# Change in volume per atom and distance to the site's neighbours for a set of point defects in crystals that contain indium

The table lists 10 point defects in crystals that contain indium. For each one it gives the change in volume per atom and distance to the site's neighbours. All values were calculated with N12 in VASP.

```
crystal      crystal structure                      defect  change in volume (%)  mean distance to neighbours (Å)
TaInO4                    P2/c  Zn-doped, cell of 24 atoms                -1.018                             2.13
In2O3                     R-3c                    3.57% Au                 0.163                             2.22
Ti2InN                P6_3/mmc  Se-doped, cell of 32 atoms                 3.856                             2.33
InAgO2                    R-3m  Hg-doped, cell of 28 atoms                 1.484                             2.34
Al5InSb3As3               P3m1  Si-doped, cell of 48 atoms                -1.003                             2.40
CuInS2                   P-4m2  As-doped, cell of 32 atoms                 0.866                             2.44
InAgSe2                   R-3m  Al-doped, cell of 28 atoms                -1.071                             2.56
ScInSe2                    R3m   P-doped, cell of 28 atoms                -0.814                             2.60
In2Pt             antifluorite                    3.85% Ga                -0.826                             2.64
InAs               zinc blende  Ca-doped, cell of 32 atoms                 1.390                             2.79
```

At the top for change in volume per atom stands Se-doped Ti2InN, with 3.856 %. At the bottom stands Al-doped InAgSe2, with -1.071 %. There is no obvious pattern between the change in volume per atom and the distance to the site's neighbours in these data.